Ionisation energy, minimum direct gap and electron affinity of films that contain oxygen

Here we look at 9 films that contain oxygen. For each of them the table gives the ionisation energy, minimum direct gap and electron affinity, calculated with PBEsol0 in the unnamed code. The crystal structures were relaxed beforehand with PBE, a different method from the one used for these values.

| crystal | crystal structure | film | ionisation energy (eV) | minimum direct gap (eV) | electron affinity (eV) |
|---|---|---|---|---|---|
| Sn3PbO8(010) | Cmmm | 10.4 Å | 8.68 | 1.9 | 6.9 |
| HfTiO4(001) | P2/c | 10.2 Å | 8.29 | 5.2 | 3.1 |
| ScAl2InO6(001) | P2_1/c | 5.1 Å | 8.03 | 4.4 | 3.6 |
| ZrSO(100) | P4/nmm | 19.9 Å | 6.91 | 2.6 | 4.3 |
| La2O3(0001) | P-3m1 | 18.6 Å | 6.89 | 6.2 | 0.8 |
| Ba2ZnMoO6(110) | Fm-3m | 11.6 Å | 6.83 | 3.9 | 2.9 |
| Mg2ZnO3(010) | Immm | 8.6 Å | 6.42 | 4.7 | 1.8 |
| Rh2O3(0001) | R-3c | 18.7 Å | 6.26 | 2.6 | 3.6 |
| In2MoO6(001) | P4_2/mnm | 19.3 Å | 5.89 | 3.1 | 2.8 |

Of all the crystals listed, Sn3PbO8(010) has the largest electron affinity, at 6.9 eV. The smallest electron affinity belongs to La2O3(0001), at 0.8 eV. The electron affinity and the minimum direct gap tend to move in opposite directions: where the electron affinity is larger, the minimum direct gap is mostly smaller. An exception is HfTiO4(001). Its electron affinity (3.1 eV) is larger than that of In2MoO6(001) (2.8 eV), while its minimum direct gap (5.2 eV) is larger than that of In2MoO6(001) (3.1 eV).